Calculated elastic constant C13 and lattice parameter a: crystals of space group I-4m2

This table gives calculated values of the elastic constant C13 and lattice parameter a for 16 crystals of space group I-4m2. All values come from GFN1-xTB calculations run in tblite. The calculations say nothing about whether each of these crystals can be made. Some of them have so far existed only on paper.

| crystal | C13 (GPa) | a (Å) |
|---|---|---|
| Si4PbC5 | 126.3 | 3.2399 |
| NbSi4C5 | 126.3 | 3.1676 |
| AlIn2P3 | 58.0 | 4.1506 |
| AlIn4P5 | 57.6 | 4.1820 |
| Si2Ge3Sn | 57.5 | 4.1182 |
| Al2InP3 | 56.9 | 4.0487 |
| Ga2InAsP2 | 55.2 | 4.0626 |
| AlIn2AsP2 | 55.0 | 4.1626 |
| GaIn2AsP2 | 54.7 | 4.1397 |
| Al3AsP2 | 54.0 | 3.9352 |
| Ge4Sn | 53.2 | 4.1813 |
| In3AsP2 | 52.6 | 4.2459 |
| AlGa2P3 | 51.8 | 3.9747 |
| Ga3AsP2 | 48.6 | 4.0233 |
| AlGa4As4N | 48.0 | 3.9400 |
| Ga3As2P | 45.3 | 4.0522 |

The elastic constant C13 and the lattice parameter a vary here without any evident relation to each other. Moving one element down its group does not shift the elastic constant C13 in a single direction, as the series Al3AsP2 54.0 GPa, Ga3AsP2 48.6 GPa, In3AsP2 52.6 GPa shows.